We calculated the formation energy, volume per atom and density of 8 crystals of space group P4/mbm with r2SCAN. The runs were done in VASP 6.6.1. The table below collects the results. Unlike the other columns, the mean atomic mass comes from the formula.

```
crystal  formation energy (eV/atom)  volume per atom (Å³)  density (g/cm³)  mean atomic mass (u)
NaAsTe2                     −0.1736                 28.91              5.1                  88.3
Li2Ge5                      −0.0195                 16.52              5.4                  53.9
Li3Ge2                      −0.2834                 16.63              3.3                  33.2
Nb3C2                       −0.2939                 12.12              8.3                  60.5
RbAsTe2                     −0.3134                 35.94              4.8                 103.9
CsAsTe2                     −0.3360                 39.20              4.9                 115.8
Li2Ga5                      −0.1686                 16.34              5.3                  51.8
KAsTe2                      −0.3028                 33.52              4.6                  92.3
```

The volume per atom reaches its maximum of 39.20 Å³ for CsAsTe2. Its minimum, 12.12 Å³, belongs to Nb3C2. In most cases, the crystals with a larger volume per atom also have a higher mean atomic mass. An exception appears for Li3Ge2 and Nb3C2. Their volumes per atom are 16.63 Å³ and 12.12 Å³, so the volume per atom of Li3Ge2 is larger. Their mean atomic masses are 33.2 u and 60.5 u, so the mean atomic mass of Li3Ge2 is lower. Along the series NaAsTe2 28.91 Å³, KAsTe2 33.52 Å³, RbAsTe2 35.94 Å³, CsAsTe2 39.20 Å³, one element moves down its group. The volume per atom rises at each step.